Table of minimum direct gaps for crystals of space group Cm

The table lists the minimum direct gaps of 10 crystals of space group Cm, calculated with G0W0@HSE06 in VASP 6.6.1. The geometries used here had been relaxed with r2SCAN. The mean atomic mass is not a calculated result but follows from the formula.

```
crystal	minimum direct gap (eV)	mean atomic mass (u)
Sc2AlInN4	2.9	36
Sc2GaInN4	2.8	41
YSc2InN4	2.6	44
B6AsP5	2.2	25
B3SbAsP	1.8	43
Al3SbAsP	1.7	51
Ga3SbAsP	1.5	73
NaGaHg2Se3S	1.4	95
GaAgHg2Se3S	0.7	106
In3SbAsP	0.5	95
```

In most cases, a crystal with a larger minimum direct gap has a lower mean atomic mass. One exception is Sc2GaInN4. It has a larger minimum direct gap than B6AsP5, 2.8 eV against 2.2 eV, but a higher mean atomic mass, 41 u against 25 u.